The table below lists the maximum shift of a host atom and density of states near the Fermi level of 12 carbon interstitials, all calculated with PBEsol in VASP 6.6.1.

| crystal | crystal structure | defect | max. shift of a host atom (Å) | DOS within 0.4 eV of the Fermi level (states/eV per atom) |
|---|---|---|---|---|
| Y | hcp | C interstitial, cell of 37 atoms | 0.077 | 1.604 |
| Nb2SnC | P6_3/mmc | C interstitial, cell of 33 atoms | 0.211 | 0.503 |
| Mg | fcc | C interstitial, cell of 28 atoms | 0.040 | 0.419 |
| Hf2S | P6_3/mmc | C interstitial, cell of 25 atoms | 0.102 | 0.401 |
| Al | fcc | C interstitial, cell of 28 atoms | 0.052 | 0.400 |
| Au | I4/mmm | C interstitial, +1.6% biaxial strain in the (001) plane, cell of 28 atoms | 0.131 | 0.323 |
| TaC | rock salt | C interstitial, cell of 33 atoms | 0.341 | 0.292 |
| ZrN | NiAs type | C interstitial, cell of 37 atoms | 0.739 | 0.272 |
| HfN | rock salt | C interstitial, cell of 33 atoms | 1.402 | 0.270 |
| RuB2 | Pmmn | C interstitial, cell of 25 atoms | 0.294 | 0.261 |
| Hf4CN3 | I4/mmm | C interstitial, cell of 33 atoms | 1.423 | 0.223 |
| ScN | rock salt | C interstitial, cell of 33 atoms | 0.574 | 0.127 |

The C interstitial in Hf4CN3 has the largest maximum shift of a host atom in the table (1.423 Å), and the C interstitial in Mg has the smallest maximum shift of a host atom (0.040 Å). As a rule, a higher density of states near the Fermi level goes along with a smaller maximum shift of a host atom in this table, though it doesn't hold for every pair. A case that breaks the pattern is the C interstitial in Nb2SnC. Its density of states near the Fermi level is higher than that of the C interstitial in Al (0.503 states/eV per atom vs. 0.400 states/eV per atom), and still its maximum shift of a host atom is larger, 0.211 Å against 0.052 Å for the C interstitial in Al. With 0.272 states/eV per atom and 0.270 states/eV per atom, the C interstitial in ZrN and the C interstitial in HfN are almost level in density of states near the Fermi level. Their maximum shift of a host atom is another matter: 0.739 Å against 1.402 Å. For the 4 crystals that contain nitrogen, the mean maximum shift of a host atom is 1.034 Å. For all the others it is 0.156 Å.